Crystals of space group P4_2/mnm and their calculated band gaps

Calculations with PySCF 2.15.1 at the PBEsol level supply the band gaps of the 9 crystals of space group P4_2/mnm assembled in the table. Structural relaxation preceded the calculations and was performed with PBE. The column of mean atomic masses derives from the formulas and not from the calculations. Band gaps obtained with PBEsol generally fall below the measured values.

<table>
<tr><th>crystal</th><th>band gap (eV)</th><th>mean atomic mass (u)</th></tr>
<tr><td>SiO2</td><td>4.9</td><td>20.0</td></tr>
<tr><td>TiO2</td><td>1.7</td><td>26.6</td></tr>
<tr><td>GeO2</td><td>1.0</td><td>34.9</td></tr>
<tr><td>ZrO2</td><td>3.4</td><td>41.1</td></tr>
<tr><td>SnO2</td><td>0.4</td><td>50.2</td></tr>
<tr><td>WO2</td><td>0.0</td><td>71.9</td></tr>
<tr><td>CaNb2Se6</td><td>0.0</td><td>77.7</td></tr>
<tr><td>Nb2ZnSe6</td><td>0.0</td><td>80.6</td></tr>
<tr><td>Nb2CdSe6</td><td>0.0</td><td>85.8</td></tr>
</table>

Taken together, the entries show the mean atomic mass falling as the band gap grows in most cases, so that a larger band gap mostly goes with a lower mean atomic mass. A counterexample is provided by ZrO2, whose band gap is larger than that of TiO2 (3.4 eV against 1.7 eV) while its mean atomic mass is higher (41.1 u against 26.6 u).